I calculated the formation energy and mean nearest-neighbour distance of 10 crystals that contain tin with PBEsol, using VASP, and the values are collected in the table below. The mean atomic mass is not something I calculated. It follows directly from the formula.

```
crystal	structure	mean atomic mass (u)	formation energy (eV/atom)	mean nearest-neighbour distance (Å)
Mg4SiSnO8	I-4	26.57	-2.51	1.84
Si4Ge7Sn	P3m1	61.62	0.06	2.43
Ni6MoSn	P2_1/m	70.85	-0.16	2.48
TiNiSn	half-Heusler	75.09	-0.59	2.54
Mg2ZnNiSn2	R3m	68.35	-0.24	2.61
CsKSnCl6	P4/nmm	55.94	-1.55	2.69
GeSnPCl	R3m	64.44	-0.27	2.73
CaSc2Sn2	P4mm	73.48	-0.29	2.88
Ge2Sn2Te3S	Pmmm	99.69	-0.18	2.93
SrLiSn	P6_3/mmc	71.09	-0.58	3.08
```

I can't find any clear relation between formation energy and mean atomic mass in this table. If I take only the 3 crystals that contain germanium, the formation energy averages -0.13 eV/atom. The others average -0.85 eV/atom.